For 8 sheets that contain zirconium, the layer spacing, ionisation energy and band gap given below were obtained from LDA calculations performed in CP2K.

```
crystal        form  layer spacing (Å)  ionisation energy (eV)  band gap (eV)
ZrNCl      2 layers             8.9598                     6.8          1.792
ZrBrN      3 layers             8.4828                     6.7          1.726
ZrTiSn2S8  2 layers             5.6188                     6.7          0.644
ZrS2       3 layers             5.7133                     6.5          0.781
Zr3Se2S4   2 layers             5.7934                     6.1          0.489
ZrS3       2 layers             8.7110                     6.0          0.918
Zr2Se3S    2 layers             5.9383                     5.7          0.239
ZrSe2      2 layers             6.0004                     5.6          0.193
```

Crystals with a larger band gap tend to have a higher ionisation energy. Comparing ZrS3 with ZrTiSn2S8 gives a counterexample. The band gap of ZrS3 (0.918 eV) exceeds that of ZrTiSn2S8 (0.644 eV), while the ionisation energy of ZrS3 (6.0 eV) is lower than that of ZrTiSn2S8 (6.7 eV).

The mean ionisation energy is 5.8 eV among the 3 crystals that contain selenium and 6.5 eV among the remainder. With 6.8 eV, ZrNCl shows the highest ionisation energy of the crystals listed, whereas ZrSe2 shows the lowest ionisation energy, 5.6 eV.